Lattice parameter a, density, band gap and lattice parameter b computed for crystals of space group Amm2 that contain phosphorus

This entry recorded the lattice parameter a, density, band gap and lattice parameter b of 6 crystals of space group Amm2 that contain phosphorus. All values were calculated at the LDA level with Quantum ESPRESSO 7.5.

```
crystal     a (Å)  density (g/cm³)  band gap (eV)   b (Å)
Al4AsP3     3.876             2.78           1.16  7.7537
Ga4AsP3     3.849             4.60           1.19  7.7002
Ga3InAs2P2  3.965             5.04           0.51  7.9171
In4AsP3     4.153             5.14           0.26  8.3078
La2Pd4AsP3  5.919             8.37           0.00  5.8875
La2Pd4As3P  6.008             8.74           0.00  5.9783
```

The lattice parameter a ranged from 3.849 Å for Ga4AsP3 to 6.008 Å for La2Pd4As3P. The table showed a tendency for crystals of larger lattice parameter a to have a smaller band gap. The lattice parameter a changed direction along Al4AsP3 3.876 Å, Ga4AsP3 3.849 Å, In4AsP3 4.153 Å, in which only one element changed, moving down its group.

Measured band gaps are usually larger than those obtained with LDA, and the values recorded here were read with this in mind.